## Calculated distance to the site's neighbours and change in volume per atom of point defects in crystals that contain tungsten

The table below lists the distance to the site's neighbours and change in volume per atom of 14 point defects in crystals that contain tungsten, calculated with LAK in VASP 6.6.1.

| crystal | crystal structure | defect | mean distance to neighbours (Å) | change in volume (%) |
|---|---|---|---|---|
| TaW2 | P-3m1 | Re-doped, cell of 27 atoms | 2.779 | -0.601 |
| NbAl6W | P4/mmm | 8.33% Zn | 2.782 | -0.323 |
| PdIr2W | P-6m2 | Pt-doped, +0.75% biaxial strain in the (0001) plane, cell of 36 atoms | 2.844 | -0.015 |
| W3MoSi5Ge3 | Cm | 16.7% Zn | 2.673 | -0.008 |
| NbWSiC | Pmm2 | As-doped, cell of 32 atoms | 2.863 | 0.354 |
| WMoO6 | P4/n | N-doped, cell of 32 atoms | 1.754 | 0.631 |
| Re3W4 | I4mm | 25% Ta | 2.816 | 1.748 |
| Al10WMo | P312 | Pb-doped, cell of 36 atoms | 2.889 | 2.294 |
| Ni3W2Si | P6_3/mmc | 25% Nb | 2.827 | 2.370 |
| W7Mo | P-4m2 | 14.3% Zr | 2.992 | 3.996 |
| Ir3WO8 | Immm | Bi-doped, cell of 24 atoms | 2.246 | 4.444 |
| W | bcc | 12.5% La | 2.825 | 7.502 |
| Ti4WC5 | R-3m | 20% P | 2.515 | 9.350 |
| WN | WC type | 25% Sb | 2.394 | 10.869 |

Change in volume per atom ranges from -0.601 % for Re-doped TaW2 up to 10.869 % for WN with 25% Sb. Distance to the site's neighbours and change in volume per atom do not appear to be related in any clear way here. Close in distance to the site's neighbours (2.844 Å vs. 2.825 Å), Pt-doped PdIr2W and W with 12.5% La still differ clearly in change in volume per atom: -0.015 % against 7.502 %.